Computed band gaps for crystals of space group I-42d

This table collects calculated band gaps for 14 crystals of space group I-42d, obtained with GLLB-SC in GPAW 26.7.0. All crystal structures had previously been relaxed using PBE. Unlike the other columns, the mean atomic mass is not calculated but taken from the formula.

```
crystal  mean atomic mass (u)  band gap (eV)
ZnCdTe2                 108.2           1.44
SiO2                     20.0          10.09
Ge2SiN4                  32.8           3.76
Si2GeN4                  26.4           4.94
SnSe2                    92.2           2.51
MgCdTe2                  98.0           2.72
GeSe2                    76.9           2.75
LiGaTe2                  83.0           2.67
GaCuS2                   49.3           1.78
HfSe2                   112.1           3.52
MgHfAs2                  88.2           2.26
GeS2                     45.6           4.19
ZnBeSe2                  58.1           3.82
SnS2                     60.9           3.54
```

In general, the mean atomic mass is lower where the band gap is larger. The tendency does not hold for HfSe2 and GaCuS2. Although HfSe2 has a larger band gap, 3.52 eV against 1.78 eV, its mean atomic mass of 112.1 u is higher than the 49.3 u of GaCuS2.